The table lists 12 crystals that contain oxygen with their minimum optical phonon frequency and birefringence, calculated with LDA in Quantum ESPRESSO.

| crystal | min. optical phonon at Γ (cm⁻¹) | birefringence, extraordinary less ordinary index |
|---|---|---|
| HfO2 (P4_2/nmc) | 110.14 | -0.0962 |
| CaZrO3 (P3m1) | 173.15 | -0.0675 |
| LiHO (P4/nmm) | 258.58 | -0.0361 |
| Ca5ZnO6 (P-3m1) | 69.47 | -0.0265 |
| Mg3ZnO4 (P4/mmm) | 147.29 | -0.0262 |
| Mg5ZnO6 (P-3m1) | 102.40 | -0.0138 |
| Na3ClO (Pm-3m) | 78.99 | 0.0000 |
| Li3ClO (Pm-3m) | 158.59 | 0.0000 |
| SrHfO3 (cubic perovskite) | -61.58 | 0.0000 |
| Ba2CaTeO6 (I4/m) | 20.57 | 0.0047 |
| Ba2CaWO6 (I4/m) | 43.58 | 0.0149 |
| AlAgO2 (R-3m) | -74.04 | 0.2392 |

A higher birefringence tends to go with a lower minimum optical phonon frequency in this table. Li3ClO and Ca5ZnO6 go against this tendency: Li3ClO has the higher birefringence (0.0000 against -0.0265), yet its minimum optical phonon frequency, 158.59 cm⁻¹, is higher than that of Ca5ZnO6, 69.47 cm⁻¹. Among these crystals, AlAgO2 has the lowest minimum optical phonon frequency, -74.04 cm⁻¹, while that of LiHO is highest, 258.58 cm⁻¹. Negative numbers in the phonon table are not real frequencies but imaginary ones. Their presence shows that the crystal is unstable in this form.